The table below lists the gap between filled and empty levels, defect formation energy and maximum shift of a host atom of 8 point defects in crystals that contain aluminium, all calculated with PBEsol in VASP 6.6.1.

```json
[
  {"crystal": "GaAlSb2", "crystal structure": "P3m1", "defect": "Sb-on-Ga antisite (site 2 of 3), cell of 36 atoms", "gap between filled and empty levels (eV)": 0.000, "defect formation energy (eV)": 1.54, "max. shift of a host atom (Å)": 0.280},
  {"crystal": "AlIn2N3", "crystal structure": "P3m1", "defect": "N vacancy (next to 3 Al and 1 In), cell of 23 atoms", "gap between filled and empty levels (eV)": 0.000, "defect formation energy (eV)": 3.44, "max. shift of a host atom (Å)": 0.307},
  {"crystal": "AlIn5N6", "crystal structure": "R3", "defect": "In vacancy (site 1 of 3), cell of 23 atoms", "gap between filled and empty levels (eV)": 0.024, "defect formation energy (eV)": 6.30, "max. shift of a host atom (Å)": 0.338},
  {"crystal": "AlGa2InP4", "crystal structure": "Amm2", "defect": "Al-on-In antisite, cell of 32 atoms", "gap between filled and empty levels (eV)": 1.195, "defect formation energy (eV)": -0.92, "max. shift of a host atom (Å)": 0.135},
  {"crystal": "ScAl3O6", "crystal structure": "P-3m1", "defect": "Al-on-Sc antisite, cell of 40 atoms", "gap between filled and empty levels (eV)": 3.492, "defect formation energy (eV)": 1.42, "max. shift of a host atom (Å)": 0.135},
  {"crystal": "AlInP2", "crystal structure": "R3m", "defect": "In-on-Al antisite, cell of 28 atoms", "gap between filled and empty levels (eV)": 1.324, "defect formation energy (eV)": 0.64, "max. shift of a host atom (Å)": 0.144},
  {"crystal": "Al3SbAs2", "crystal structure": "Imm2", "defect": "Sb-on-As antisite, cell of 30 atoms", "gap between filled and empty levels (eV)": 0.954, "defect formation energy (eV)": 0.74, "max. shift of a host atom (Å)": 0.157},
  {"crystal": "Al3InO6", "crystal structure": "R3", "defect": "Li interstitial, cell of 41 atoms", "gap between filled and empty levels (eV)": 0.000, "defect formation energy (eV)": 0.98, "max. shift of a host atom (Å)": 0.239}
]
```

The maximum shift of a host atom and the gap between filled and empty levels broadly move in opposite directions. Where the maximum shift of a host atom is larger, the gap between filled and empty levels is usually smaller. A counterexample is provided by the In vacancy in AlIn5N6, whose maximum shift of a host atom of 0.338 Å is larger than the 0.280 Å of the Sb-on-Ga antisite in GaAlSb2, while its gap between filled and empty levels of 0.024 eV is larger than that of the Sb-on-Ga antisite in GaAlSb2, which is 0.000 eV.

Defect energies are stated for neutral defects, with atoms exchanged with the pure elements.